The following table collects calculated Poisson's ratio, Debye temperature and mean nearest-neighbour distance for 16 crystals of space group P1. We obtain them with MACE-MPA-0 in MACE 0.3.16.

```
crystal	Poisson's ratio	elastic Debye temperature (K)	mean nearest-neighbour distance (Å)
MgGeSbAs	0.39	162	2.5548
Zr3HfTe2S2O4	0.36	293	2.2981
AlCd2AgTe4	0.35	149	2.7238
GaInAg2TeSe3	0.35	170	2.5690
K4ZnCd3O6	0.33	270	2.2751
Hf2Sn2SeS7	0.33	259	2.5647
Sc3AlGa4O12	0.32	525	1.8938
Na7AgB4O10	0.31	389	1.7406
Ga2In4As3P3	0.31	268	2.4939
Sc2Al4GaInO12	0.29	627	1.8388
La2B4BrClO8	0.29	375	1.6805
Zn3Be3Te4Se2	0.28	276	2.4109
AlInSO2	0.27	379	1.9723
Ta2SbAsO8	0.26	351	1.9205
MgZn3Si4N8	0.25	753	1.8337
BPS3O	0.21	436	1.7299
```

Of all entries, MgGeSbAs has the highest Poisson's ratio, at 0.39, and BPS3O the lowest Poisson's ratio, at 0.21. In most cases, a crystal with a higher Debye temperature shows a lower Poisson's ratio. Sc3AlGa4O12 runs against this tendency: its Debye temperature is higher than that of Zn3Be3Te4Se2 (525 K against 276 K), yet its Poisson's ratio is higher (0.32 against 0.28). Compare Zr3HfTe2S2O4 with Hf2Sn2SeS7 as well. Here the higher Debye temperature belongs to Zr3HfTe2S2O4 (293 K, while Hf2Sn2SeS7 has 259 K), and still Zr3HfTe2S2O4 shows a higher Poisson's ratio, namely 0.36 against 0.33. If we average over the 3 crystals that contain boron, we obtain a Poisson's ratio of 0.27. The remaining crystals give 0.31.